### Point defects in crystals that contain tellurium compared by maximum atomic spin moment and gap between filled and empty levels

The table below lists 11 point defects in crystals that contain tellurium with their maximum atomic spin moment and gap between filled and empty levels, all calculated with HSE06 in VASP 6.6.1. All calculations start from structures relaxed with PBE.

| crystal | crystal structure | defect | max. spin moment of an atom (μB) | gap between filled and empty levels (eV) |
|---|---|---|---|---|
| In2CuAgTe4 | I-4 | Pb-doped, cell of 32 atoms | 0.096 | 0.000 |
| MgTe | wurtzite | Li interstitial, cell of 37 atoms | 0.042 | 0.000 |
| ZnCdTe2 | P-4m2 | Ga-doped, cell of 32 atoms | 0.132 | 0.000 |
| Mg2ZnCd3Te6 | C222 | 8.33% Sb | 0.258 | 0.144 |
| CdTe | wurtzite | 5.56% Bi, −3% biaxial strain in the (0001) plane | 0.339 | 0.190 |
| Cd3Te2Se | Imm2 | Bi-doped, cell of 30 atoms | 0.250 | 0.248 |
| MgMnTe2 | P-4m2 | In-doped, cell of 32 atoms | 4.422 | 0.338 |
| Al2CdTe4 | I-4 | Pb-doped, cell of 35 atoms | 0.124 | 0.489 |
| MoTe2 | – | Mo vacancy, sheet, cell of 35 atoms | 0.463 | 0.501 |
| HgCdTe2 | R3m | Te-on-Cd antisite, cell of 28 atoms | 0.002 | 0.529 |
| BiTeI | – | 25% Si, sheet | 0.212 | 0.823 |

The gap between filled and empty levels does not follow the maximum atomic spin moment in any obvious way here.